What follows is a table of 15 point defects in crystals that contain cobalt with their change in volume per atom, maximum atomic spin moment and density of states near the Fermi level, each value calculated with PBEsol in the unnamed plane-wave code.

```
crystal    crystal structure                      defect  change in volume (%)  max. spin moment of an atom (μB)  DOS within 0.4 eV of the Fermi level (states/eV per atom)
CoCuAg                  P3m1                      25% Mn                 1.565                               3.3                                                        0.8
FeCo2Ge              Heusler                      25% Ni                -0.995                               2.8                                                        0.9
MnAlCo2              Heusler                    6.25% Ni                 0.365                               2.7                                                        0.6
FeCo3                 P4/mmm  Pt-doped, cell of 32 atoms                 1.596                               2.5                                                        1.2
Co3Ni4Cu3               P3m1                    16.7% Fe                 0.273                               2.4                                                        0.9
Co2CuAg                P-6m2                      25% Au                 7.378                               1.8                                                        0.9
Co5Ir5Ru2               P3m1                    6.67% Pt                 0.376                               1.7                                                        1.2
Co                       fcc                     3.7% Hf                 2.979                               1.7                                                        1.1
Co3CuN                 Pm-3m   B-doped, cell of 40 atoms                 0.593                               1.3                                                        1.1
NbAlCo2              Heusler  Ir-doped, cell of 32 atoms                 1.290                               1.1                                                        0.6
TaAlCo2              Heusler  Pb-doped, cell of 32 atoms                 2.011                               1.0                                                        0.6
Co3Mo               P6_3/mmc                       25% W                 0.161                               0.3                                                        0.9
TaCo2            cubic Laves  Mo-doped, cell of 24 atoms                -0.606                               0.3                                                        1.4
TiCo3             Cu3Au type  Ni-doped, cell of 32 atoms                 0.083                               0.3                                                        1.3
GaCo               CsCl type  Sn-doped, cell of 32 atoms                 1.997                               0.2                                                        0.6
```

The density of states near the Fermi level and the maximum atomic spin moment do not seem to be connected in any obvious way here. No crystal in the table has a maximum atomic spin moment above that of CoCuAg with 25% Mn, which is 3.3 μB, or below that of Sn-doped GaCo, which is 0.2 μB.